In UPET 0.3.1, with PET-OMAD-S+D3(BJ), the layer spacing, interlayer binding energy and mean nearest-neighbour distance were calculated for 6 sheets that contain bismuth, and the table reports the results.

| crystal | form | layer spacing (Å) | binding energy of the two layers (J/m²) | mean nearest-neighbour distance (Å) |
|---|---|---|---|---|
| InBiTe2Se | turned 180°, Te over Se | 9.554 | 0.67 | 2.92 |
| Bi2S3 | parallel, S over a deeper S | 8.945 | 0.54 | 2.75 |
| ScBiTeSe2 | turned 180°, Te over Sc | 9.534 | 0.72 | 2.79 |
| BiSbTe3 | turned 180°, Te over Te | 10.949 | 0.39 | 3.01 |
| Bi2Te2Se | parallel, Te over Bi | 9.989 | 0.61 | 3.01 |
| BiSbTe2S | turned 180°, Te over Te | 10.512 | 0.39 | 2.92 |

The layer spacing and the mean nearest-neighbour distance tend to rise together: crystals with a larger layer spacing mostly show a larger mean nearest-neighbour distance. An exception is BiSbTe2S against Bi2Te2Se: BiSbTe2S has the larger layer spacing of the two (10.512 Å against 9.989 Å), yet its mean nearest-neighbour distance of 2.92 Å is smaller than that of Bi2Te2Se (3.01 Å).